# Summary of effective hole mass and minimum direct gap for crystals of space group Amm2

The following table gives the effective hole mass and minimum direct gap of 13 crystals of space group Amm2, as calculated in the unnamed code with r2SCAN+rVV10.

\begin{tabular}{lrr}
\hline
crystal & hole mass (mₑ) & minimum direct gap (eV) \\
\hline
Ba2NbBiO6 & 0.275 & 0.921 \\
Ga4As3P & 0.151 & 1.288 \\
Al4As3P & 0.286 & 1.714 \\
TaAlPb2O6 & 0.494 & 1.890 \\
TaPb2BiO6 & 0.619 & 2.071 \\
NbPb2BiO6 & 0.630 & 2.114 \\
Tl2ICl & 0.378 & 2.170 \\
Ta3VO10 & 2.762 & 2.467 \\
ZrGePb2O6 & 0.544 & 3.027 \\
Zr2TiPb3O9 & 0.563 & 3.214 \\
Ba2ZrGeO6 & 1.519 & 3.324 \\
YTaPb2O6 & 0.682 & 3.495 \\
Sr2ZrGeO6 & 1.480 & 3.628 \\
\hline
\end{tabular}

The largest minimum direct gap in the table belongs to Sr2ZrGeO6 (3.628 eV), and the smallest belongs to Ba2NbBiO6 (0.921 eV). In most cases, a larger effective hole mass goes together with a larger minimum direct gap. Compare NbPb2BiO6 and ZrGePb2O6: the effective hole mass is larger for NbPb2BiO6 (0.630 mₑ as opposed to 0.544 mₑ), yet the minimum direct gap of NbPb2BiO6 is smaller, at 2.114 eV against 3.027 eV. Another exception is Ta3VO10 compared with YTaPb2O6. The effective hole mass of Ta3VO10 is larger, at 2.762 mₑ versus 0.682 mₑ, but its minimum direct gap (2.467 eV) is smaller than that of YTaPb2O6 (3.495 eV). Taking the 4 crystals that contain zirconium as one group, their mean minimum direct gap is 3.298 eV. The remaining crystals have a mean of 2.014 eV.